For 9 crystals that contain potassium, band gap, effective electron mass, density and formation energy were calculated with HSE06 in the unnamed plane-wave code and are given in the table.

<table>
<tr><th>crystal</th><th>structure</th><th>band gap (eV)</th><th>electron mass (mₑ)</th><th>density (g/cm³)</th><th>formation energy (eV/atom)</th></tr>
<tr><td>KInSe2</td><td>R-3m</td><td>2.0</td><td>0.16</td><td>4.73</td><td>−0.97</td></tr>
<tr><td>K2GaInS4</td><td>I-4</td><td>3.3</td><td>0.35</td><td>2.94</td><td>−1.09</td></tr>
<tr><td>KMnAgCl6</td><td>P312</td><td>1.5</td><td>4.61</td><td>2.63</td><td>−1.11</td></tr>
<tr><td>Rb2KNb3O9</td><td>P3m1</td><td>4.1</td><td>1.11</td><td>5.21</td><td>−2.53</td></tr>
<tr><td>RbK2Nb3O9</td><td>P3m1</td><td>4.0</td><td>0.92</td><td>4.92</td><td>−2.56</td></tr>
<tr><td>Rb2KTaNb2O9</td><td>P3m1</td><td>4.0</td><td>0.85</td><td>6.00</td><td>−2.58</td></tr>
<tr><td>KNbO3</td><td>R3m</td><td>3.9</td><td>0.82</td><td>4.61</td><td>−2.60</td></tr>
<tr><td>Rb2KTa2NbO9</td><td>P3m1</td><td>3.9</td><td>0.68</td><td>6.80</td><td>−2.62</td></tr>
<tr><td>Rb2KTa3O9</td><td>P3m1</td><td>3.8</td><td>0.52</td><td>7.61</td><td>−2.67</td></tr>
</table>

A tendency showed between density and formation energy: as one rose, the other mostly fell. Rb2KNb3O9 and KNbO3 did not fit the tendency. Rb2KNb3O9 had the higher density, 5.21 g/cm³ against 4.61 g/cm³, and still the higher formation energy, −2.53 eV/atom against −2.60 eV/atom. A further case was recorded for KInSe2 and KMnAgCl6. Of the two, KInSe2 had the higher density, at 4.73 g/cm³ against 2.63 g/cm³. Its formation energy, however, was higher: −0.97 eV/atom for KInSe2 against −1.11 eV/atom for KMnAgCl6.